## Computed Sommerfeld coefficient and quasiparticle mass enhancement across crystals of three elements

Calculations with PBEsol+DMFT in w2dynamics gave the Sommerfeld coefficient and quasiparticle mass enhancement shown here. The set covers 11 crystals of three elements. The input structures had been relaxed with PBEsol first. The calculations assume a paramagnet at 600 K.

| crystal | Sommerfeld coefficient γ (mJ/(K²·mol of atoms)) | mass enhancement |
|---|---|---|
| FeNiSb (P-62m) | 12.85 | 4.0 |
| VGaCo2 (Heusler) | 9.33 | 2.0 |
| Co2ReSi (Heusler) | 5.11 | 1.4 |
| CoNi2Pt12 (I4/m) | 6.24 | 1.7 |
| MoCS (Cmc2_1) | 0.52 | 1.1 |
| MgCo2Si (Heusler) | 1.15 | 1.4 |
| Ti3CoS6 (R-3) | 2.21 | 1.7 |
| V2AlFe3 (P4/mmm) | 4.81 | 1.7 |
| Mg2NiTe3 (P6_322) | 1.92 | 1.7 |
| Ni3Ag4Ir (R3m) | 6.25 | 2.4 |
| Mn3FeIr12 (Im-3m) | 4.85 | 2.0 |

A larger quasiparticle mass enhancement usually goes with a larger Sommerfeld coefficient in this table. The trend fails for Ti3CoS6 against Co2ReSi. Quasiparticle mass enhancement: 1.7 and 1.4. Sommerfeld coefficient: 2.21 mJ/(K²·mol of atoms) and 5.11 mJ/(K²·mol of atoms). The Sommerfeld coefficient of Ti3CoS6 is smaller despite the larger quasiparticle mass enhancement. The same break in the trend appears for Mn3FeIr12 and CoNi2Pt12. The quasiparticle mass enhancement of Mn3FeIr12 (2.0) is larger than that of CoNi2Pt12 (1.7). Even so, the Sommerfeld coefficient of Mn3FeIr12 (4.85 mJ/(K²·mol of atoms)) is smaller than that of CoNi2Pt12 (6.24 mJ/(K²·mol of atoms)).